Listed below are the lattice parameter a, Poisson's ratio and minimum direct gap of 6 crystals of space group Cmmm that contain oxygen, each computed at the PBEsol level with Quantum ESPRESSO 7.5.

```
crystal     a (Å)  Poisson's ratio  minimum direct gap (eV)
TiSiO4     6.2384             0.25                    1.076
Si2SnPbO8  6.3485             0.29                    0.959
TiGe2SnO8  6.4215             0.28                    1.952
ZrGe2SnO8  6.5069             0.29                    1.797
ScNbO4     6.6420             0.30                    2.235
HfSnO4     6.7801             0.30                    2.311
```

Crystals with a higher Poisson's ratio generally had a larger lattice parameter a, although the trend was not strict. An exception was Si2SnPbO8, whose Poisson's ratio of 0.29 exceeded the 0.28 of TiGe2SnO8, while its lattice parameter a of 6.3485 Å was smaller than the 6.4215 Å of TiGe2SnO8.